Below are the gap between filled and empty levels and distance to the site's neighbours of 14 arsenic-doped crystals that contain oxygen. All values were calculated with r2SCAN using the unnamed plane-wave code.

```
crystal,crystal structure,defect,gap between filled and empty levels (eV),mean distance to neighbours (Å)
SiO2,P6_322,"As-doped, cell of 36 atoms",0.000,2.27
Sr3SiO,Pnma,"As-doped, cell of 40 atoms",0.000,3.40
Mg3Nb6O11,P-3m1,"As-doped, cell of 40 atoms",0.000,2.50
ZnO,wurtzite,"As-doped, cell of 48 atoms",0.000,2.07
SnPb3O6,R-3,"As-doped, cell of 40 atoms",0.000,1.89
BaTiO3,Amm2,"As-doped, cell of 40 atoms",0.370,2.38
BaO,NiAs type,"As-doped, cell of 48 atoms",0.752,3.08
TiZnO3,R3c,"As-doped, cell of 40 atoms",0.860,2.41
LaYGeO5,Pc,"As-doped, cell of 32 atoms",0.897,2.27
HfO2,P2_1/c,"As-doped, cell of 24 atoms",1.071,2.56
ZnWO4,P2/c,"As-doped, cell of 24 atoms",1.133,2.36
Sr2Ca2BiSbO,I4mm,"As-doped, cell of 35 atoms",1.191,3.29
ZrSiO4,I4_1/amd,"As-doped, cell of 48 atoms",1.340,2.13
Ti4Bi2O11,C2/m,"As-doped, cell of 51 atoms",2.636,2.26
```

Knowing the distance to the site's neighbours of a crystal in this table tells us little about its gap between filled and empty levels. The 3 crystals that contain titanium have a mean gap between filled and empty levels of 1.289 eV, compared with 0.580 eV for the rest.